# Calculated shear modulus, elastic constant C11 and basal-plane product of resistivity and mean free path of crystals of space group P4/nmm

Below are 15 crystals of space group P4/nmm with their shear modulus, elastic constant C11 and basal-plane product of resistivity and mean free path. All values were calculated with PBEsol using VASP.

```
crystal  shear modulus (GPa)  C11 (GPa)  basal-plane product of resistivity and mean free path (×10⁻¹⁶ Ω m²)
LiAlSi                  22.5      83.52                                                                33.38
ScHfAl                  22.9     101.13                                                                17.39
NiIrGe                  31.7     277.22                                                                11.59
YTiSn                   37.3     110.87                                                                16.09
NiPtGe                  40.8     257.98                                                                26.34
TaNb                    52.6     280.64                                                                 4.56
V2Pd                    53.6     269.97                                                                 7.11
TiVSi                   54.9     195.63                                                                 9.57
ZrTiSi                  67.5     184.46                                                                 9.99
TaPd                    69.6     272.62                                                                 9.68
TaNi                    86.5     298.42                                                                 9.06
TaPt                    89.0     314.69                                                                10.32
TaMo                   102.2     415.15                                                                 6.83
TiWN                   110.3     450.79                                                                 5.62
WMo                    140.4     519.76                                                                 7.70
```

- There is a general tendency here: the basal-plane product of resistivity and mean free path is mostly smaller where the elastic constant C11 is higher.
- TaPt and V2Pd go against the trend. With 314.69 GPa against 269.97 GPa, TaPt has the higher elastic constant C11, yet its basal-plane product of resistivity and mean free path of 10.32 ×10⁻¹⁶ Ω m² is larger than the 7.11 ×10⁻¹⁶ Ω m² of V2Pd.
- A further case is NiIrGe compared with TiVSi. With 277.22 GPa against 195.63 GPa, the elastic constant C11 of NiIrGe is higher, yet its basal-plane product of resistivity and mean free path is larger: 11.59 ×10⁻¹⁶ Ω m² for NiIrGe and 9.57 ×10⁻¹⁶ Ω m² for TiVSi.
- The series TaNi 9.06 ×10⁻¹⁶ Ω m², TaPd 9.68 ×10⁻¹⁶ Ω m², TaPt 10.32 ×10⁻¹⁶ Ω m² swaps one element for the next one down its group, and each time the basal-plane product of resistivity and mean free path goes up.
- The basal-plane product of resistivity and mean free path ranges from 4.56 ×10⁻¹⁶ Ω m² for TaNb up to 33.38 ×10⁻¹⁶ Ω m² for LiAlSi.